## The net spin moments per atom of crystals of space group P4/mmm

Using VASP at the PBE level, we have calculated the net spin moments per atom of 11 crystals of space group P4/mmm, and the table below sets them side by side. The geometries entering these calculations come from a prior relaxation with PBEsol. The mean atomic mass listed in the table follows from the formula of each crystal and does not depend on the calculations.

| crystal | mean atomic mass (u) | net moment per atom (μB) |
|---|---|---|
| CoPt | 127.0 | 1.099 |
| TaFePb2O6 | 74.7 | 0.384 |
| NbFeSn2O6 | 48.2 | 0.322 |
| LiMg6MnO8 | 21.0 | 0.250 |
| NiCu | 61.1 | 0.232 |
| Ni8AsC | 55.6 | 0.156 |
| VCdSeO2 | 54.9 | 0.155 |
| TiCo6AgC2 | 53.3 | 0.153 |
| LiTiCo6C2 | 43.2 | 0.121 |
| Ni2Cu2N | 51.7 | 0.078 |
| FePt3 | 160.3 | 0.000 |

The net spin moment per atom ranges from 0.000 μB for FePt3 up to 1.099 μB for CoPt. The mean atomic mass does not appear to follow the net spin moment per atom in any clear way across this table. Splitting the table into the 3 crystals that contain cobalt and those that do not, we find mean values of the net spin moment per atom of 0.458 μB and 0.197 μB respectively.